The table below lists the mean nearest-neighbour distance and maximum zone-centre phonon frequency without LO shift of 11 crystals of space group P4/nmm, all calculated with PET-OMat-S in UPET.

| crystal | mean nearest-neighbour distance (Å) | max. phonon at Γ, no LO shift (cm⁻¹) |
|---|---|---|
| ScPdC2 | 1.78 | 1386 |
| CrWN | 2.07 | 548 |
| HfWO4 | 2.19 | 659 |
| Co2As | 2.29 | 319 |
| PdRuGe | 2.47 | 269 |
| Cu2Ag | 2.52 | 220 |
| NaCuS | 2.59 | 261 |
| NaAlSi | 2.76 | 374 |
| NaMgSb | 3.01 | 271 |
| Na2ScBiSb | 3.10 | 191 |
| Bi | 3.28 | 60 |

- Looking down the columns, crystals with a higher maximum zone-centre phonon frequency without LO shift usually show a smaller mean nearest-neighbour distance.
- NaAlSi and PdRuGe go against the trend. The maximum zone-centre phonon frequency without LO shift is higher for NaAlSi (374 cm⁻¹ versus 269 cm⁻¹), but the mean nearest-neighbour distance of NaAlSi (2.76 Å) is larger than that of PdRuGe (2.47 Å).
- If you sort by mean nearest-neighbour distance, Bi comes out on top with 3.28 Å and ScPdC2 at the bottom with 1.78 Å.